Crystals of two elements and their maximum atomic spin moments

Below are maximum atomic spin moments of 12 crystals of two elements, calculated with PBE using VASP. The structures used here had earlier been relaxed with PBEsol. Only the mean atomic mass is not calculated. It is fixed by the formula.

| crystal | structure | max. spin moment of an atom (μB) | mean atomic mass (u) |
|---|---|---|---|
| NiCu | CsCl type | 0.2 | 61 |
| YNi5 | P6/mmm | 0.3 | 64 |
| MnSi | P2_13 | 1.0 | 42 |
| CoCu | Fd-3m | 1.6 | 61 |
| NiF2 | rutile | 1.6 | 32 |
| Co3Pd | P-6m2 | 1.7 | 71 |
| Co11Pd3 | P3m1 | 1.7 | 69 |
| TiF2 | fluorite | 1.8 | 29 |
| MnFe3 | P4/mmm | 2.1 | 56 |
| MnZn4 | Im-3m | 2.8 | 63 |
| MnNi | P4/mmm | 2.8 | 57 |
| Mn3As2 | C2/m | 2.9 | 63 |

Of all entries, Mn3As2 has the largest maximum atomic spin moment (2.9 μB) and NiCu the smallest (0.2 μB). No clear trend links maximum atomic spin moment to mean atomic mass in this set. The 5 crystals that contain manganese have a mean maximum atomic spin moment of 2.3 μB, the others one of 1.3 μB.